Calculated values of bulk modulus and density for 12 crystals of three elements follow. Method: EAM. Program: LAMMPS.

```
crystal    structure  bulk modulus (GPa)  density (g/cm³)
Zr4CoAu         I422              117.77            8.373
CoNi2Cu         P3m1              149.49            8.850
FeCoAu          Pmm2              157.68           13.077
Co2NiCu2        Imm2              158.27            8.906
Ni5Pd2Pt        Cmmm              179.79           11.789
Fe5Ni4Pt3         Pm              180.60           13.034
Ni6PdPt       P4/mmm              190.72           11.584
Co2Pd5Pt          Pm              207.70           12.627
Co2PdPt       P2_1/m              218.78           13.385
Ta4WMo5       P4/mmm              233.48           13.933
Ta2WMo2         C2/m              245.34           14.842
Ta2WMo3         Amm2              250.78           14.097
```

- As a rule, the density is higher where the bulk modulus is higher.
- The tendency fails for Ni6PdPt compared with FeCoAu: bulk modulus 190.72 GPa against 157.68 GPa, yet density 11.584 g/cm³ against 13.077 g/cm³, so its density is lower despite its higher bulk modulus.
- The 3 crystals that contain molybdenum have a mean density of 14.291 g/cm³, the others one of 11.292 g/cm³.
- Of these crystals, Ta2WMo2 has the highest density, at 14.842 g/cm³, and Zr4CoAu the lowest density, at 8.373 g/cm³.
- FeCoAu and Co2NiCu2 have nearly the same bulk modulus (157.68 GPa and 158.27 GPa) but clearly different density (13.077 g/cm³ and 8.906 g/cm³).